# Table of change in volume per atom and distance to the site's neighbours for point defects in crystals that contain magnesium

Here are 13 point defects in crystals that contain magnesium with their change in volume per atom and distance to the site's neighbours. Every value comes from a MACE-MPA-0 calculation run in MACE.

| crystal | crystal structure | defect | change in volume (%) | mean distance to neighbours (Å) |
|---|---|---|---|---|
| Mg2CdAs2 | P-4m2 | 25% Ag | −0.493 | 3.104 |
| Mg4ZrSnO8 | P2/m | 25% Bi | 11.068 | 2.741 |
| Mg2BiAsO6 | Cmcm | Cl-doped, cell of 40 atoms | 1.928 | 2.628 |
| MgCr5Se8 | F-43m | V-doped, cell of 28 atoms | 0.372 | 2.493 |
| Mg6SnPbO2 | Fm-3m | S-doped, cell of 30 atoms | 7.744 | 2.456 |
| SrMg2N2 | P4mm | C-doped, cell of 40 atoms | 0.977 | 2.348 |
| MgZnO2 | R3m | 7.14% F, +3% biaxial strain in the (0001) plane | 0.995 | 2.234 |
| La2MgHfO6 | P2_1/c | N-doped, cell of 40 atoms | 0.443 | 2.115 |
| Mg2TiGeO6 | R3 | Hf-doped, cell of 40 atoms | 1.236 | 2.084 |
| MgZn3O4 | P3m1 | Fe-doped, cell of 32 atoms | 0.474 | 2.039 |
| Mg2TiO4 | Imma | N-doped, cell of 28 atoms | 1.034 | 2.025 |
| MgTi2O5 | Cmcm | V-doped, cell of 48 atoms | −0.080 | 1.990 |
| Mg2SiSnN4 | I-4 | Al-doped, cell of 32 atoms | 1.218 | 1.896 |

No crystal in the table exceeds the distance to the site's neighbours of Mg2CdAs2 with 25% Ag, at 3.104 Å, and none falls below that of Al-doped Mg2SiSnN4, at 1.896 Å. Knowing the distance to the site's neighbours of a crystal here tells you little about its change in volume per atom. V-doped MgCr5Se8 and S-doped Mg6SnPbO2 have nearly the same distance to the site's neighbours, 2.493 Å and 2.456 Å, but clearly different changes in volume per atom: 0.372 % against 7.744 %.